# Shear modulus, elastic constant C44 and bulk modulus of crystals of space group P-4m2 that contain nitrogen

Here you will find 10 crystals of space group P-4m2 that contain nitrogen, each with its shear modulus, elastic constant C44 and bulk modulus as calculated in UPET at the PET-OMat-S level.

| crystal | shear modulus (GPa) | C44 (GPa) | bulk modulus (GPa) |
|---|---|---|---|
| Li12WMoN8 | 72.59 | 68.69 | 82 |
| Cu3Ag3N2 | 23.30 | 8.36 | 88 |
| Mn3Fe3Sn2N2 | 47.11 | 43.33 | 94 |
| Ga2PN | 71.06 | 82.84 | 106 |
| ScInN2 | 45.62 | 57.18 | 126 |
| V3Ga2Fe3N2 | 67.88 | 40.53 | 151 |
| InAlN2 | 80.39 | 108.79 | 152 |
| ScGa5N6 | 81.29 | 90.72 | 158 |
| Hf8N5 | 96.35 | 91.91 | 196 |
| CrFeN2 | 44.29 | 54.87 | 198 |

As a rule, the elastic constant C44 and the shear modulus go up together here, though not in every case. ScInN2 does not fit this tendency. Its elastic constant C44 is higher than that of V3Ga2Fe3N2 (57.18 GPa against 40.53 GPa), yet its shear modulus is lower (45.62 GPa against 67.88 GPa). Of all the crystals listed, InAlN2 comes out with the highest elastic constant C44 (108.79 GPa), while Cu3Ag3N2 has the lowest (8.36 GPa). The 3 crystals that contain iron have a mean elastic constant C44 of 46.24 GPa, the others one of 72.64 GPa.

Whether all of these crystals can be made is not something these calculations show. A few of them exist only on paper.